**Point defects in crystals that contain platinum and their substitution energy and density of states near the Fermi level**

The table below covers 12 point defects in crystals that contain platinum. The substitution energy and density of states near the Fermi level in it were calculated with PBE, using Quantum ESPRESSO.

```
crystal      crystal structure                      defect  substitution energy (eV)  DOS within 0.4 eV of the Fermi level (states/eV per atom)
InPt5P                  P4/mmm  Al-doped, cell of 28 atoms                    −1.194                                                      0.246
Mg2Pt             antifluorite  Cd-doped, cell of 24 atoms                     0.506                                                      0.311
Al3CuPt                  P-3m1  Zn-doped, cell of 30 atoms                     0.395                                                      0.181
GaPt6Sn                 P4/mmm  As-doped, cell of 32 atoms                     1.272                                                      0.442
Al4CuPt                   I422  Cd-doped, cell of 24 atoms                     0.770                                                      0.373
GaPt6Bi                 P4/mmm  Hg-doped, cell of 32 atoms                     1.599                                                      0.518
LiPt2              cubic Laves  Mg-doped, cell of 24 atoms                    −0.755                                                      0.363
PtIrSi2                 Pmn2_1  Bi-doped, cell of 32 atoms                     3.026                                                      0.189
NiPt4Si5                  P3m1  Pd-doped, cell of 30 atoms                     0.458                                                      0.365
NiPtSiGe                    Pm  Co-doped, cell of 32 atoms                     0.536                                                      0.338
Al3Pt2                   P-3m1  Ga-doped, cell of 30 atoms                     0.691                                                      0.196
Pd3PtTe4Se4               P3m1   S-doped, cell of 36 atoms                     0.248                                                      0.410
```

Among these crystals, Hg-doped GaPt6Bi has the highest density of states near the Fermi level, 0.518 states/eV per atom, while Zn-doped Al3CuPt has the lowest, 0.181 states/eV per atom. If you try to match substitution energy against density of states near the Fermi level, nothing systematic comes out here. The 3 crystals that contain aluminium have a mean density of states near the Fermi level of 0.250 states/eV per atom, and the rest have one of 0.354 states/eV per atom.

All defects here carry no charge. Their energies assume that atoms are exchanged with the pure elements.